Crystals with the fcc structure compared by transverse speed of sound and lattice parameter a

Each row gives one of 7 crystals with the fcc structure. The columns hold the transverse speed of sound and lattice parameter a, as calculated with WC in GPAW.

| crystal | transverse speed of sound (km/s) | a (Å) |
|---|---|---|
| Ru | 4.0 | 3.775 |
| Rh | 3.6 | 3.800 |
| Ir | 3.2 | 3.839 |
| Sc | 2.8 | 4.552 |
| Pd | 2.2 | 3.889 |
| Hf | 1.9 | 4.431 |
| Pt | 1.8 | 3.932 |

Sorting by transverse speed of sound roughly sorts by lattice parameter a in the opposite direction. The match is not exact. Sc has a higher transverse speed of sound than Pt, at 2.8 km/s against 1.8 km/s. Yet its lattice parameter a is larger, at 4.552 Å against 3.932 Å. Of all entries, Ru shows the highest transverse speed of sound (4.0 km/s). The lowest transverse speed of sound belongs to Pt (1.8 km/s).